Listed here are 14 point defects in crystals that contain oxygen together with their maximum shift of a host atom, defect formation energy and gap between filled and empty levels. The calculations used r2SCAN+D4 as implemented in the unnamed plane-wave code.

\begin{tabular}{lrrrrr}
\hline
crystal & crystal structure & defect & max. shift of a host atom (Å) & defect formation energy (eV) & gap between filled and empty levels (eV) \\
\hline
InCu7O4 & C2/m & Cu vacancy (site 4 of 4), cell of 23 atoms & 0.066 & 0.54 & 0.0 \\
InGaZnO4 & Imma & Zn-on-In antisite, cell of 28 atoms & 0.077 & 2.13 & 0.0 \\
MgZnO2 & R-3m & Zn vacancy, cell of 31 atoms & 0.132 & 5.53 & 0.0 \\
AlGaIn2O6 & P-6m2 & Ga-on-In antisite, cell of 30 atoms & 0.134 & -0.25 & 2.5 \\
Ba2LaSbO6 & R-3 & Sb-on-La antisite, cell of 40 atoms & 0.143 & 6.70 & 2.9 \\
LaAgO2 & P6\_3/mmc & La-on-Ag antisite, cell of 32 atoms & 0.275 & -1.72 & 0.0 \\
In4AsPO10 & P1 & O vacancy (site 5 of 10), cell of 31 atoms & 0.286 & 2.81 & 2.3 \\
Ag2O & Pn-3m & Ag vacancy, cell of 23 atoms & 0.316 & 0.84 & 0.0 \\
AlGa3O6 & R3 & O vacancy (site 1 of 2), cell of 39 atoms & 0.333 & 5.46 & 3.4 \\
LiHO & P4/nmm & Li vacancy, cell of 47 atoms & 0.338 & 5.48 & 0.0 \\
MgZnCdO3 & P3m1 & Li interstitial, cell of 25 atoms & 0.353 & 1.97 & 0.0 \\
Na2SO4 & Fddd & Na interstitial, cell of 43 atoms & 0.452 & 3.40 & 0.0 \\
ThSiO4 & I4\_1/amd & O interstitial, cell of 37 atoms & 0.512 & 1.56 & 5.0 \\
MgZn3O4 & P3m1 & Zn interstitial, cell of 33 atoms & 0.809 & 4.21 & 0.6 \\
\hline
\end{tabular}

Maximum shift of a host atom does not follow gap between filled and empty levels in any clear way here.